**Calculated band gap, electron affinity and ionisation energy for films that contain tellurium**

Here are 8 films that contain tellurium with their band gap, electron affinity and ionisation energy. The values come from rev-vdW-DF2 calculations run in VASP 6.6.1. Structures: relaxed earlier with PBEsol, then used as they were.

```
crystal,crystal structure,film,band gap (eV),electron affinity (eV),ionisation energy (eV)
In2TeS(100),Pmn2_1,6.3 Å,0.19,4.9,5.11
TeSe5(100),C2,15.8 Å,0.36,5.3,5.65
Ge4Sn2Te3Se3(010),Cm,12.5 Å,0.44,4.3,4.73
Pb2TeS(110),P4/mmm,12.6 Å,0.52,4.1,4.62
PbTe(001),rock salt,9.7 Å,0.74,3.9,4.66
InTlTe2(101),I4/mcm,8.1 Å,0.83,4.1,4.95
LiSbTe2(100),P-42_1m,7.3 Å,0.85,4.4,5.20
ZnTe(10-10),wurtzite,14.8 Å,1.53,3.7,5.25
```

There is a rough inverse trend. A larger electron affinity usually comes with a smaller band gap. This does not hold for LiSbTe2(100) and Pb2TeS(110), though: the electron affinity of LiSbTe2(100) is larger (4.4 eV compared with 4.1 eV), yet its band gap is larger than that of Pb2TeS(110) (0.85 eV compared with 0.52 eV).